# Elastic constant C13, elastic constant C33, elastic constant C12 and shear modulus of crystals of space group I4/mmm

We calculate the elastic constant C13, elastic constant C33, elastic constant C12 and shear modulus of 14 crystals of space group I4/mmm. We use MEAM and run the calculations in LAMMPS 22 Jul 2025. The table below shows the results.

```
crystal,C13 (GPa),C33 (GPa),C12 (GPa),shear modulus (GPa)
CoCu2,136,216.1,81,62
Fe2Ni,150,223.3,99,61
Fe4Ni,151,223.6,150,67
MnNi4,142,238.9,79,78
Ni5Pd3,157,240.9,105,71
V8Pt,131,247.4,128,60
Pd8Mo,188,250.2,139,56
Co2Cu,144,263.2,102,75
CoNi3,156,272.7,157,93
FeCo8,165,277.9,106,84
Ni8W,196,296.0,117,99
FeCo2Ni2,208,302.9,82,85
FeNi2,109,311.4,79,70
Co3Pd2,152,504.5,185,138
```

Crystals with a higher elastic constant C33 mostly have a higher shear modulus as well. An exception is Pd8Mo against Fe4Ni: Pd8Mo has the higher elastic constant C33 of the two (250.2 GPa against 223.6 GPa), yet its shear modulus of 56 GPa is lower than that of Fe4Ni (67 GPa). The mean shear modulus is 90 GPa for the 6 crystals that contain cobalt and 70 GPa for all others.